Using the unnamed code at the HSE06 level, we computed the distance to the site's neighbours, density of states near the Fermi level, change in volume per atom and substitution energy of 12 point defects in crystals that contain arsenic. The table collects these results.

\begin{tabular}{lrrrrrr}
\hline
crystal & crystal structure & defect & mean distance to neighbours (Å) & DOS within 0.4 eV of the Fermi level (states/eV per atom) & change in volume (\%) & substitution energy (eV) \\
\hline
ZrPdAs & P-62m & Ti-doped, cell of 27 atoms & 2.905 & 0.5 & -0.9 & 0.7 \\
In7Sb2As5 & C2/m & S-doped, cell of 28 atoms & 2.837 & 0.4 & -1.6 & -1.5 \\
Y4ScAs5 & I4/m & Hf-doped, cell of 40 atoms & 2.784 & 0.1 & -0.5 & 0.6 \\
InAs & rock salt & P-doped, cell of 32 atoms & 2.768 & 0.5 & -0.6 & 0.2 \\
ZrHfSbAs & P6\_3mc & Ta-doped, cell of 32 atoms & 2.760 & 0.2 & -0.8 & 2.1 \\
In8As5N3 & I-4m2 & Sb-doped, cell of 32 atoms & 2.697 & 0.2 & 1.6 & 1.0 \\
BaCu4As2 & R-3m & S-doped, cell of 28 atoms & 2.694 & 0.2 & -0.7 & -0.2 \\
AlAs & NiAs type & Ge-doped, cell of 48 atoms & 2.659 & 0.2 & 0.5 & 1.3 \\
Hf4BiAsP2 & P-6m2 & Ti-doped, cell of 32 atoms & 2.467 & 0.2 & -0.8 & 0.2 \\
BaCu6As2 & P4/mmm & P-doped, cell of 36 atoms & 2.349 & 0.2 & -0.6 & -0.1 \\
CuAsS & Pnma & P-doped, cell of 48 atoms & 2.299 & 0.0 & -0.7 & -0.1 \\
Cu3AsSe4 & I-42m & S-doped, cell of 32 atoms & 2.292 & 0.0 & -1.0 & -0.1 \\
\hline
\end{tabular}

Of the crystals in the table, Ti-doped ZrPdAs has the largest distance to the site's neighbours, 2.905 Å, and S-doped Cu3AsSe4 has the smallest, 2.292 Å. Crystals with a larger distance to the site's neighbours mostly have a higher density of states near the Fermi level as well, although this is a tendency rather than a strict rule. Hf-doped Y4ScAs5 and S-doped BaCu4As2 go against this. The distance to the site's neighbours is larger for Hf-doped Y4ScAs5 (2.784 Å) than for S-doped BaCu4As2 (2.694 Å), whereas the density of states near the Fermi level of Hf-doped Y4ScAs5, 0.1 states/eV per atom, is lower than that of S-doped BaCu4As2, 0.2 states/eV per atom.

All defects here are neutral. Their energies refer to atoms exchanged with the pure elements.